The table below lists the mean nearest-neighbour distance and surface energy of 7 films with (100) faces. All values were calculated with MACE-MPA-0 in MACE.

\begin{tabular}{lrrrr}
\hline
crystal & crystal structure & film & mean nearest-neighbour distance (Å) & surface energy (J/m²) \\
\hline
CuAuBi(100) & P4/nmm & 6.3 Å & 2.73 & 0.613 \\
Pd2TeSe3(100) & P2\_1 & 12.6 Å & 2.55 & 0.218 \\
CeCu2Si2(100) & I4/mmm & 4.0 Å & 2.49 & 1.404 \\
LaCoSi(100) & P4/nmm & 10.0 Å & 2.48 & 1.109 \\
CoNiMoSi6(100) & I4mm & 3.6 Å & 2.30 & 1.364 \\
AlIn2Cu3O6(100) & C2/m & 10.1 Å & 1.91 & 1.189 \\
SiO2(100) & P4\_32\_12 & 7.5 Å & 1.63 & 0.524 \\
\hline
\end{tabular}

Of the crystals in the table, CuAuBi(100) has the largest mean nearest-neighbour distance, at 2.73 Å, and SiO2(100) has the smallest mean nearest-neighbour distance, at 1.63 Å. For this set of crystals, the mean nearest-neighbour distance does not follow the surface energy in any obvious way.